Calculated elastic constant C11 and longitudinal speed of sound of crystals that contain oxygen

For 12 crystals that contain oxygen, the elastic constant C11 and longitudinal speed of sound were calculated with SevenNet-l3i5 in SevenNet 0.13.0 and are given in the table.

```
crystal      structure  C11 (GPa)  longitudinal speed of sound (km/s)
VAl3O6             R-3      383.3                                 9.4
InFeO3             R3c      275.6                                 6.3
MgZnAl4O8        F-43m      263.7                                 8.9
In2CdGeO6           R3      254.5                                 5.6
Ba2ScSbO6       P4/mmm      248.3                                 6.2
Ca3MnO4         P4/mmm      201.5                                 7.4
Li8GeO6            R-3      177.0                                 7.6
In2CO             P3m1      172.7                                 4.8
MgZn2CdO4         P3m1      157.1                                 5.6
SnSb2O6             R3       64.8                                 3.3
Na6Se2ClO8F      Fm-3m       60.8                                 4.8
Tl3As5O9          P31m        5.5                                 1.2
```

Longitudinal speed of sound and elastic constant C11 tend to rise together in this table. The tendency fails for Li8GeO6 and In2CdGeO6. Although Li8GeO6 has the higher longitudinal speed of sound (7.6 km/s against 5.6 km/s), its elastic constant C11 is lower (177.0 GPa against 254.5 GPa). The highest longitudinal speed of sound in the table belongs to VAl3O6 (9.4 km/s), the lowest to Tl3As5O9 (1.2 km/s).